# Distance to the site's neighbours and change in volume per atom of point defects in crystals that contain silicon

Shown below are 14 point defects in crystals that contain silicon with their distance to the site's neighbours and change in volume per atom. All values were calculated with MACE-MPA-0 using MACE.

| crystal | crystal structure | defect | mean distance to neighbours (Å) | change in volume (%) |
|---|---|---|---|---|
| CoNi3Si4 | R3 | C-doped, cell of 32 atoms | 2.50 | −1.06 |
| TiSi2 | Fddd | 25% Mg | 2.75 | 2.66 |
| ZnSiN2 | Pna2_1 | In-doped, cell of 32 atoms | 2.10 | 3.59 |
| Ti2Si3C5 | Cm | B-doped, cell of 30 atoms | 2.04 | 0.38 |
| VNiSi | half-Heusler | 12.5% Fe | 2.33 | −0.50 |
| Si5Ge | Cm | 16.7% Sb | 2.60 | 0.98 |
| WSi2 | P6_222 | 5.56% Sn | 2.71 | 2.06 |
| TiSi | Pnma | 6.25% Sc | 2.68 | 1.36 |
| SiGe4Sn3 | P-43m | Sb-doped, cell of 32 atoms | 2.67 | 0.27 |
| TiSiC2 | R3m | 3.85% P | 2.32 | 1.69 |
| TiTaSi2 | Immm | Hf-doped, cell of 32 atoms | 2.87 | 1.23 |
| SrSiO3 | C2/c | H-doped, cell of 30 atoms | 1.50 | 1.32 |
| Si3Ge2C | Cm | 16.7% B | 2.03 | 0.64 |
| SiGeO4 | C2 | 12.5% Al | 1.75 | 1.70 |

Knowing the distance to the site's neighbours of a crystal in this table says little about its change in volume per atom.